The mean nearest-neighbour distance and density shown here were obtained from PBE calculations in VASP 6.6.1 for 20 crystals of four elements. No calculation was needed for the mean atomic mass, as it was obtained from the formula of each crystal.

```
crystal      structure  mean atomic mass (u)  mean nearest-neighbour distance (Å)  density (g/cm³)
La2In3Sn2Pb       Pmmm                 133.4                                 3.37            7.860
Ca4SbPI2          C2/m                  70.9                                 3.02            3.592
Cd4Hg2Se3S3      P-3m1                  98.7                                 2.79            7.257
Zr3HfNb2Zn6       Cmm2                  85.9                                 2.78            7.987
TiNbAl2Pt4      P4/mmm                 121.9                                 2.74           13.021
ZrHfTi2Ge4        Pmm2                  82.0                                 2.66            7.664
Sc2V2SiGe         P4mm                  48.8                                 2.63            4.776
ZrNbGe2S8         Immm                  48.8                                 2.42            3.824
Co2NiPtAs2       P-62m                  86.9                                 2.38           10.846
Y3Sc2InN6         P3m1                  46.3                                 2.36            5.751
Sr2SnPbO6       P4/mmm                  59.7                                 2.24            6.685
Ba2CaOsO6        Fm-3m                  60.1                                 2.19            6.637
ZrHfCr4N6         P3m1                  46.8                                 2.12            7.798
Sr2TiCrO6       P4/mmm                  37.1                                 2.10            5.215
CaYGaO4           I4mm                  37.5                                 2.04            5.069
ScAl3In2N6          Cm                  36.6                                 1.98            4.691
YAlGa2N4            Cm                  38.9                                 1.97            4.948
CrCo2WO8            P2                  40.1                                 1.88            6.926
Al2InBN4          P3m1                  29.5                                 1.80            4.552
InBSbN              Cm                  65.3                                 1.79            5.395
```

- Of all the crystals in the table, TiNbAl2Pt4 had the highest density (13.021 g/cm³), and Ca4SbPI2 had the lowest density (3.592 g/cm³).
- I found that a higher density usually went together with a higher mean atomic mass.
- This did not hold for CrCo2WO8 and Ca4SbPI2. The density of CrCo2WO8 was higher, 6.926 g/cm³ against 3.592 g/cm³, yet its mean atomic mass was lower, 40.1 u against 70.9 u.
- Even with heavier atoms, Ca4SbPI2 ended up less dense than CrCo2WO8. The reason was the volume per atom, which was 32.8 Å³ for Ca4SbPI2 and only 9.6 Å³ for CrCo2WO8.

These calculations did not show whether all of these crystals can actually be made, and some of them exist only on paper.